Using Quantum ESPRESSO, the minimum direct gaps of the 9 crystals of space group P3m1 that contain oxygen collected in this table were computed with PBEsol. Structural relaxation had been carried out separately with PBE, prior to the calculations reported here. The column of mean atomic masses is derived from the formulas rather than computed.

| crystal | minimum direct gap (eV) | mean atomic mass (u) |
|---|---|---|
| Zn5CdO6 | 0.149 | 44.6 |
| Zn5GeO6 | 0.759 | 41.3 |
| Mg2Zn3CdO6 | 1.142 | 37.8 |
| ZnBeO2 | 2.084 | 26.6 |
| LaScO3 | 3.612 | 46.4 |
| BaLiLaHf3O9 | 3.650 | 64.2 |
| LiLaHf3PbO9 | 3.688 | 68.8 |
| CaLiLaHf3O9 | 3.693 | 57.7 |
| LaYO3 | 4.362 | 55.2 |

Moving to entries with a larger minimum direct gap, one usually finds that the mean atomic mass is higher as well. This does not hold for ZnBeO2 compared with Zn5CdO6. With a larger minimum direct gap, 2.084 eV versus 0.149 eV, ZnBeO2 nonetheless has a lower mean atomic mass, 26.6 u versus 44.6 u. On average, crystals that contain lanthanum (5 of them) show a minimum direct gap of 3.801 eV, and the others one of 1.034 eV.